Listed are 7 point defects in crystals that contain iodine with their maximum gap near the Fermi level and maximum atomic spin moment, as calculated with r2SCAN+rVV10 in VASP. All structures had been relaxed with PBE+D3(BJ) before these calculations.

```
crystal    crystal structure                                      defect  max. gap near the Fermi level (eV)  max. spin moment of an atom (μB)
MgCdI2Br2               Pmm2                                      25% Te                               1.819                               0.5
Sb4S4I3Br                 Pm                  As-doped, cell of 24 atoms                               1.041                               0.2
PI3                      R-3            F interstitial, cell of 33 atoms                               1.377                               0.2
SbSeI                   Pnma          Se-on-I antisite, cell of 24 atoms                               1.196                               0.3
Sb2SeSI2              P2_1/m                  Ti-doped, cell of 24 atoms                               0.743                               0.8
Sn2I3Br                 P3m1  Sn vacancy (next to 6 I), cell of 23 atoms                               1.756                               0.1
SbSI                    Pnma                  Se-doped, cell of 24 atoms                               1.436                               0.4
```

The largest maximum atomic spin moment is found for Ti-doped Sb2SeSI2 and the smallest maximum atomic spin moment for the Sn vacancy in Sn2I3Br, at 0.8 μB and 0.1 μB. The maximum gap near the Fermi level and the maximum atomic spin moment show no clear relation in this table.